This section reports the band gaps of 9 crystals that contain oxygen. The values were calculated with ABINIT, using PBE. The geometries were taken from an earlier relaxation with PBEsol. Unlike the other columns, the mean atomic mass is obtained directly from the composition.

```
crystal             mean atomic mass (u)  band gap (eV)
MgO (P6_3/mmc)                     20.15            3.4
V2CO (R-3m)                        32.47            0.0
CaZrO3 (P4mm)                      35.86            3.5
CaNbSnPbO6 (F-43m)                 55.49            0.0
ScTaSn2O6 (P4/mmm)                 55.93            1.6
LiTa2AgO6 (R32)                    57.27            2.1
TaNbAg2O6 (Fm-3m)                  58.56            1.8
HfO2 (P4_2/nmc)                    70.16            4.7
BiSbN2O (Cc)                       74.95            0.5
```

When the band gap is compared with the mean atomic mass across the table, no systematic trend emerges. Whether each of these crystals can be synthesised is not established by such calculations. Some are known only as hypothetical structures.